This table holds the work function, mean nearest-neighbour distance, density of states near the Fermi level and surface energy for 9 films that contain lutetium. None of it is measured: the numbers were computed with PBEsol, using the unnamed code.

| crystal | crystal structure | film | work function (eV) | mean nearest-neighbour distance (Å) | DOS within 0.2 eV of the Fermi level (states/eV per atom) | surface energy (J/m²) |
|---|---|---|---|---|---|---|
| LaLu(11-20) | WC type | 8.9 Å | 2.96 | 3.413 | 1.8 | 1.0 |
| LuZr(010) | Cm | 8.2 Å | 3.11 | 3.070 | 1.3 | 1.5 |
| ThLuAl6(11-20) | P-6m2 | 15.7 Å | 3.84 | 2.806 | 0.5 | 1.5 |
| Lu4Zn2CuIr(10-10) | R-3m | 4.1 Å | 3.24 | 2.715 | 0.8 | 1.4 |
| LuS(001) | rock salt | 15.9 Å | 2.56 | 2.589 | 0.3 | 0.7 |
| LuNi4P2(001) | P4_2/mnm | 8.9 Å | 4.41 | 2.292 | 0.7 | 2.1 |
| Ba2LuCu3O6(101) | P4/mmm | 3.6 Å | 3.99 | 1.987 | 1.1 | 0.9 |
| Lu2AlGaB8(010) | Amm2 | 4.6 Å | 4.12 | 1.941 | 0.4 | 2.9 |
| LuC2(100) | I4/mmm | 5.3 Å | 3.53 | 1.658 | 0.3 | 1.5 |

The surface energy ranges from 0.7 J/m² for LuS(001) up to 2.9 J/m² for Lu2AlGaB8(010). There is a rough trend in the table: a larger work function mostly comes with a higher surface energy. For Ba2LuCu3O6(101) and LuZr(010) the rule breaks down. The work function is 3.99 eV for Ba2LuCu3O6(101) and 3.11 eV for LuZr(010), while the surface energy is 0.9 J/m² for Ba2LuCu3O6(101) and 1.5 J/m² for LuZr(010), so the surface energy of Ba2LuCu3O6(101) is lower.